# Crystals that contain carbon: minimum direct gap, volume per atom and maximum zone-centre phonon frequency without LO shift

The minimum direct gap, volume per atom and maximum zone-centre phonon frequency without LO shift of 13 crystals that contain carbon are given in the table below. None of these values is measured: each was calculated with LDA in SIESTA.

| crystal | structure | minimum direct gap (eV) | volume per atom (Å³) | max. phonon at Γ, no LO shift (cm⁻¹) |
|---|---|---|---|---|
| GeSnC2 | P-6m2 | 1.417 | 16.69 | 880.4 |
| SiCO4 | P321 | 6.205 | 10.98 | 1395.9 |
| CuTeCN | P6_3mc | 1.516 | 22.54 | 2156.5 |
| Si2CN4 | P2_1/m | 2.418 | 8.88 | 1231.6 |
| K2PtC2 | P-3m1 | 0.970 | 22.39 | 1817.1 |
| CaP2C | R-3m | 0.508 | 25.35 | 1296.6 |
| CdCN2 | R-3m | 2.572 | 12.67 | 2072.8 |
| SiC | wurtzite | 3.891 | 10.24 | 851.4 |
| TaBiC2 | R3m | 1.157 | 18.37 | 751.5 |
| Ga2CS | P3m1 | 1.472 | 15.62 | 641.7 |
| VBiC2 | R3m | 0.648 | 16.37 | 732.4 |
| NbBiC2 | R3m | 0.943 | 18.35 | 726.3 |
| MgSiSeC | R3m | 0.264 | 18.17 | 1004.3 |

The data suggest that the volume per atom tends to decrease as the minimum direct gap increases, even if not every crystal follows this. CuTeCN goes against this. Its minimum direct gap is larger than that of VBiC2 (1.516 eV against 0.648 eV), yet its volume per atom is larger (22.54 Å³ against 16.37 Å³). For VBiC2 0.648 eV, NbBiC2 0.943 eV, TaBiC2 1.157 eV, where one element moves down a group, each step gives a higher value of the minimum direct gap. Looking at the minimum direct gap, the two ends of the range are SiCO4 at 6.205 eV and MgSiSeC at 0.264 eV.